Table of lattice parameter a and maximum zone-centre phonon frequency without LO shift for crystals with the zinc-blende structure

Below are the lattice parameter a and maximum zone-centre phonon frequency without LO shift of 7 crystals with the zinc-blende structure. All values were calculated with TPSS using VASP 6.6.1.

```
crystal	a (Å)	max. phonon at Γ, no LO shift (cm⁻¹)
BAs	4.8091	682.55
AlAs	5.7078	348.58
GaAs	5.7134	253.60
CdS	5.9352	219.38
GaSb	6.1725	210.06
InAs	6.1639	200.31
HgS	6.0108	151.72
```

As a rule, a higher maximum zone-centre phonon frequency without LO shift goes with a smaller lattice parameter a in this table, though not in every case. GaSb and HgS go against this tendency. The maximum zone-centre phonon frequency without LO shift of GaSb is higher (210.06 cm⁻¹ against 151.72 cm⁻¹), but its lattice parameter a is larger (6.1725 Å against 6.0108 Å). Down the group, with all else equal, the lattice parameter a rises step by step: BAs 4.8091 Å, AlAs 5.7078 Å, GaAs 5.7134 Å, InAs 6.1639 Å. Of all entries, GaSb has the largest lattice parameter a, at 6.1725 Å, and BAs the smallest, at 4.8091 Å. Lattice parameter a averages 5.5985 Å among the 4 crystals that contain arsenic and 6.0395 Å among the others.